The table below lists the calculated maximum shift of a host atom, gap between filled and empty levels and outward shift of the neighbours of 8 point defects in crystals that contain scandium. All values were obtained with PBE in CP2K 2026.2.

```
crystal     crystal structure                                                       defect  max. shift of a host atom (Å)  gap between filled and empty levels (eV)  mean outward shift of neighbours (Å)
Sc2GeTe4                I-4m2                   Sc vacancy (site 1 of 2), cell of 34 atoms                           0.10                                     0.000                                  0.05
ScInPN                    R3m                                  N vacancy, cell of 27 atoms                           0.55                                     0.000                                  0.16
ScAlSb2                   R3m  Al-on-Sb antisite (next to 3 Al and 1 Sc), cell of 28 atoms                           0.52                                     0.408                                 -0.14
Sc2AlN3                 P-3m1                          Al-on-Sc antisite, cell of 24 atoms                           0.08                                     0.643                                 -0.06
Sc3Al4GaN8               R-3m          N vacancy (next to 3 Al and 3 Sc), cell of 31 atoms                           0.07                                     0.000                                  0.05
ScAlGa2N4               P-42m                          Al-on-Sc antisite, cell of 32 atoms                           0.14                                     2.391                                 -0.14
Cs2KScCl6               Fm-3m                           K-on-Cs antisite, cell of 30 atoms                           0.04                                     4.007                                 -0.03
LuSc2F9                  Cmmm                    F vacancy (site 3 of 4), cell of 23 atoms                           0.34                                     0.352                                 -0.01
```

The mean outward shift of the neighbours is 0.04 Å for the crystals outside the group of 4 that contain aluminium, and -0.07 Å within that group. When the crystals are compared pairwise, the one with the larger outward shift of the neighbours mostly has the smaller gap between filled and empty levels. Against this trend, the K-on-Cs antisite in Cs2KScCl6 has a larger outward shift of the neighbours than the Al-on-Sb antisite in ScAlSb2 (-0.03 Å versus -0.14 Å), and still the gap between filled and empty levels of the K-on-Cs antisite in Cs2KScCl6 is larger: 4.007 eV against 0.408 eV.